Listed here are 10 phosphorus-doped crystals together with their change in volume per atom, substitution energy and distance to the site's neighbours, each obtained from an r2SCAN calculation in VASP.

| crystal | crystal structure | defect | change in volume (%) | substitution energy (eV) | mean distance to neighbours (Å) |
|---|---|---|---|---|---|
| TiSi4C5 | Cm | P-doped, cell of 30 atoms | -0.69 | 1.182 | 1.81 |
| Cu2S | Cmcm | P-doped, cell of 24 atoms | -0.33 | 0.757 | 2.22 |
| GeC | P3m1 | P-doped, cell of 30 atoms | 3.87 | 1.965 | 2.26 |
| ZnCdO2 | P3m1 | P-doped, cell of 32 atoms | 3.34 | 4.435 | 2.27 |
| TaWSi2C4 | P3m1 | P-doped, cell of 32 atoms | 2.81 | -0.335 | 2.29 |
| Mg2ZnO3 | I4/mmm | P-doped, cell of 30 atoms | 6.37 | 7.524 | 2.31 |
| MgZn3O4 | Pm-3m | P-doped, cell of 32 atoms | 5.29 | 7.125 | 2.32 |
| Si7Sn | P3m1 | P-doped, cell of 32 atoms | -0.47 | 0.271 | 2.38 |
| Cd2HgTeS2 | P3m1 | P-doped, cell of 24 atoms | -0.74 | 1.447 | 2.48 |
| RhTe2 | Pa-3 | P-doped, cell of 24 atoms | -2.24 | 0.117 | 2.51 |

Among these crystals, P-doped Mg2ZnO3 has the highest substitution energy, at 7.524 eV, and P-doped TaWSi2C4 the lowest, at -0.335 eV. The change in volume per atom and the substitution energy tend to rise together: a larger change in volume per atom usually comes with a higher substitution energy. P-doped TaWSi2C4 goes against this trend. Its change in volume per atom is larger than that of P-doped Cd2HgTeS2, 2.81 % against -0.74 %. Yet its substitution energy is lower, -0.335 eV against 1.447 eV. Averaged over the 3 crystals that contain oxygen, the substitution energy is 6.361 eV, compared with 0.772 eV for the rest.

Defect energies are for neutral defects, with atoms exchanged with the pure elements.